Calculated minimum direct gap, density and mean nearest-neighbour distance of crystals that contain tellurium

Using VASP, the minimum direct gap, density and mean nearest-neighbour distance of 6 crystals that contain tellurium were calculated with rMS-RPBEl. The results are tabulated below.

| crystal | structure | minimum direct gap (eV) | density (g/cm³) | mean nearest-neighbour distance (Å) |
|---|---|---|---|---|
| TeO3 | R-3c | 1.413 | 5.987 | 1.9456 |
| Be5CdTe6 | P31m | 2.527 | 5.163 | 2.4889 |
| ZnTe | zinc blende | 1.336 | 5.495 | 2.6655 |
| Zn5CdTe6 | P31m | 1.245 | 5.560 | 2.6702 |
| AgInTe2 | I-42d | 0.202 | 5.781 | 2.8013 |
| CdTe | zinc blende | 0.851 | 5.566 | 2.8543 |

Where the mean nearest-neighbour distance is larger, the minimum direct gap is usually smaller. One exception is given by Be5CdTe6 and TeO3, with values of mean nearest-neighbour distance of 2.4889 Å and 1.9456 Å and values of minimum direct gap of 2.527 eV and 1.413 eV. Here the crystal with the larger mean nearest-neighbour distance, Be5CdTe6, has the larger minimum direct gap. Be5CdTe6 shows the largest minimum direct gap of the table and AgInTe2 the smallest.